## Calculated values of minimum direct gaps for a set of crystals that contain selenium

For this table we calculated the minimum direct gaps of 13 crystals that contain selenium, using LAK as implemented in VASP 6.6.1. We started from structures that had been relaxed with LDA. No calculation was needed for the mean atomic mass, because it is set by the formula of each crystal.

```
crystal        structure  mean atomic mass (u)  minimum direct gap (eV)
Pb4Te3Se            R-3m                   161                    1.045
Pb4Te2SeS           C2/m                   149                    0.986
Bi3SbTe5Se            Cm                   147                    0.296
SrAu2Se4          I4_1/a                   114                    0.761
Ag2Bi2Se3S          Imm2                   113                    0.335
Ag2Se               Cmcm                    98                    0.998
Na2Bi2Se3S          Imm2                    92                    1.099
Li2Bi2Se3S          Imm2                    88                    1.001
GaInSe3               Cm                    84                    1.359
Zn3Cd2Se2S3          R3m                    68                    2.140
Sn4SeS7              R3m                    65                    1.515
Li7TaSe6              R3                    50                    1.240
BeSe         zinc blende                    44                    5.753
```

The minimum direct gap spans from 0.296 eV for Bi3SbTe5Se up to 5.753 eV for BeSe. Crystals with a larger minimum direct gap tend to have a lower mean atomic mass, though not in every case. An example that goes the other way: the minimum direct gap of Pb4Te3Se (1.045 eV) is larger than that of Ag2Bi2Se3S (0.335 eV), and still Pb4Te3Se has a higher mean atomic mass, 161 u compared with 113 u. Zn3Cd2Se2S3 and Li7TaSe6 also go against the tendency: Zn3Cd2Se2S3 has the larger minimum direct gap of the two (2.140 eV against 1.240 eV), yet its mean atomic mass is higher (68 u against 50 u).